This table covers 8 crystals of three elements. Its columns give the net spin moments per atom. The numbers come from revPBE calculations run in SIESTA 5.4.2. The structures used here were not relaxed with the same method. They were relaxed beforehand with PBE. The average atomic mass is given for reference. It follows from the formula of each crystal.

| crystal | structure | net moment per atom (μB) | mean atomic mass (u) |
|---|---|---|---|
| AlFe2B2 | Cmmm | 0.55 | 32.1 |
| Fe3RhN | Pm-3m | 1.81 | 56.9 |
| MnGeO4 | Cmmm | 0.50 | 31.9 |
| Ga2CuO4 | spinel | 0.00 | 38.1 |
| CaMnTe2 | C2/m | 0.00 | 87.6 |
| CaFe2S4 | I4_1/amd | 0.00 | 40.0 |
| ZnCo3N | Pm-3m | 0.62 | 51.2 |
| MnFe6Co | P4/mmm | 2.08 | 56.1 |

Does the net spin moment per atom depend on the mean atomic mass here? The table gives no clear sign of it. The table contains 4 crystals that contain iron. For these, the mean net spin moment per atom comes to 1.11 μB. For all others it comes to 0.28 μB.